Density of states near the Fermi level, lattice parameter b and volume per atom computed for crystals of space group Ccce

Below are the density of states near the Fermi level, lattice parameter b and volume per atom of 12 crystals of space group Ccce. The calculations used r2SCAN as implemented in VASP 6.6.1. The column for mean atomic mass comes from the formula, not from the calculations.

| crystal | mean atomic mass (u) | DOS within 0.2 eV of the Fermi level (states/eV per atom) | b (Å) | volume per atom (Å³) |
|---|---|---|---|---|
| Ag4Bi | 128.1 | 0.30 | 15.26 | 21.4 |
| Cd4Pt | 128.9 | 0.39 | 12.30 | 23.9 |
| PtPb4 | 204.8 | 0.39 | 12.25 | 27.9 |
| PdSb4 | 118.7 | 0.60 | 12.08 | 25.3 |
| In4Au | 131.2 | 0.38 | 12.07 | 24.9 |
| AuSn4 | 134.4 | 0.39 | 11.89 | 25.3 |
| IrSn4 | 133.4 | 0.37 | 11.66 | 23.2 |
| PdSn4 | 116.3 | 0.32 | 11.57 | 24.1 |
| NiSn4 | 106.7 | 0.38 | 11.53 | 22.7 |
| Mg4Pd | 40.7 | 0.37 | 11.36 | 21.8 |
| AuGe4 | 97.5 | 0.37 | 10.76 | 19.0 |
| PtSi4 | 61.5 | 0.08 | 9.91 | 15.3 |

The lattice parameter b ranges from 9.91 Å for PtSi4 to 15.26 Å for Ag4Bi. There is a tendency for the mean atomic mass to be higher when the lattice parameter b is larger. Ag4Bi and AuSn4 run counter to this tendency. The lattice parameter b of Ag4Bi (15.26 Å) exceeds that of AuSn4 (11.89 Å), whereas the mean atomic mass of Ag4Bi (128.1 u) is lower than that of AuSn4 (134.4 u). The same happens with PdSb4 and IrSn4: PdSb4 has the larger lattice parameter b, 12.08 Å versus 11.66 Å, while its mean atomic mass, 118.7 u, is lower than that of IrSn4, 133.4 u. The lattice parameter b hardly separates PdSn4 (11.57 Å) from Mg4Pd (11.36 Å). Their mean atomic masses, 116.3 u and 40.7 u, are clearly apart.